For 13 crystals of space group P1, UPET calculations at the PET-OMat-S level give the volume per atom, longitudinal speed of sound and Young's modulus shown below.

| crystal | volume per atom (Å³) | longitudinal speed of sound (km/s) | Young's modulus (GPa) |
|---|---|---|---|
| Cd2GeSnAs4 | 28.28 | 3.7 | 49.96 |
| BeCu2GeTe3Se | 24.75 | 4.0 | 68.40 |
| HfMn3Fe3Si5Ge | 12.75 | 6.4 | 256.64 |
| Y2Al3GaN6 | 12.84 | 7.6 | 194.05 |
| BeCu2GeTeSe3 | 22.08 | 4.3 | 76.25 |
| TaNb2W3 | 17.12 | 4.6 | 182.57 |
| Ba4SnPb3S8 | 31.81 | 3.0 | 36.88 |
| Al3Ga3AsP5 | 21.30 | 6.4 | 116.56 |
| Al3Ga2In3As2P6 | 23.50 | 5.4 | 95.28 |
| MgZnCd2Te3S | 31.18 | 3.6 | 42.73 |
| Co6PtRh4Ir | 12.85 | 4.8 | 236.74 |
| Cd4TeSe2S | 30.43 | 3.5 | 39.67 |
| Si8GeSn3 | 23.97 | 5.8 | 107.10 |

A higher Young's modulus tends to go with a smaller volume per atom. Compare Si8GeSn3 with BeCu2GeTeSe3. With 107.10 GPa, Si8GeSn3 has the higher Young's modulus (against 76.25 GPa), yet its volume per atom of 23.97 Å³ is larger than the 22.08 Å³ of BeCu2GeTeSe3.

Of all entries, HfMn3Fe3Si5Ge has the highest Young's modulus (256.64 GPa) and Ba4SnPb3S8 the lowest (36.88 GPa). For the 3 crystals that contain sulfur, the mean Young's modulus comes to 39.76 GPa. The remaining crystals give 138.35 GPa. Some of these crystals exist only on paper, and calculations like these do not show which can be made.